## Table of distance to the site's neighbours and substitution energy for point defects in crystals that contain tungsten

Using VASP with r2SCAN, distance to the site's neighbours and substitution energy were calculated for 11 point defects in crystals that contain tungsten. The table gives the results.

```
crystal	crystal structure	defect	mean distance to neighbours (Å)	substitution energy (eV)
WN	P6_3mc	V-doped, cell of 32 atoms	2.15	-2.09
NbCuWMo	F-43m	Co-doped, cell of 32 atoms	2.69	-0.65
WMoO6	P4mm	Ta-doped, cell of 32 atoms	1.93	-1.42
W7Mo	C2/m	Zr-doped, cell of 24 atoms	2.80	0.04
TaNb2Ru2W	P4mm	Hf-doped, cell of 24 atoms	2.80	-0.46
Ta2WMoC4	Amm2	S-doped, cell of 24 atoms	2.36	-1.10
WO3	P6/mmm	Ag-doped, cell of 24 atoms	1.99	13.50
W2MoSi6	C222	Mn-doped, cell of 36 atoms	2.57	1.27
Mg3WN4	Pmn2_1	Ta-doped, cell of 32 atoms	1.94	0.86
WSi2	I4/mmm	Sc-doped, cell of 27 atoms	2.67	0.83
CaWO4	I4_1/a	Mg-doped, cell of 24 atoms	2.34	2.28
```

Averaged over the 3 crystals that contain oxygen, the distance to the site's neighbours is 2.09 Å, against 2.50 Å for the rest. For these entries, substitution energy and distance to the site's neighbours appear unrelated. The defects are neutral. Their energies are for atoms exchanged with the pure elements.